The table below lists the work function and layer spacing of 9 sheets that contain niobium, calculated with rev-vdW-DF2 in VASP.

<table>
<tr><th>crystal</th><th>form</th><th>work function (eV)</th><th>layer spacing (Å)</th></tr>
<tr><td>NbSnS4</td><td>2 layers</td><td>5.91</td><td>5.71</td></tr>
<tr><td>Nb2PdS6</td><td>2 layers</td><td>5.76</td><td>5.85</td></tr>
<tr><td>NbW3S8</td><td>2 layers</td><td>6.05</td><td>6.03</td></tr>
<tr><td>NbS2</td><td>3 layers</td><td>6.31</td><td>6.05</td></tr>
<tr><td>NbSe2</td><td>2 layers</td><td>5.80</td><td>6.26</td></tr>
<tr><td>NbWSe4</td><td>2 layers</td><td>5.62</td><td>6.45</td></tr>
<tr><td>ZrNbTe2S2</td><td>2 layers</td><td>4.98</td><td>6.47</td></tr>
<tr><td>HfNbTe2Se2</td><td>2 layers</td><td>4.94</td><td>6.58</td></tr>
<tr><td>NbBiCl</td><td>4 layers</td><td>4.07</td><td>7.69</td></tr>
</table>

For most of the crystals, a larger layer spacing goes together with a smaller work function. Not all crystals follow this pattern. The layer spacing is larger for NbS2 (6.05 Å) than for NbSnS4 (5.71 Å), whereas the work function of NbS2 (6.31 eV) is larger than that of NbSnS4 (5.91 eV). Of all entries, NbBiCl shows the largest layer spacing, 7.69 Å, and NbSnS4 the smallest, 5.71 Å.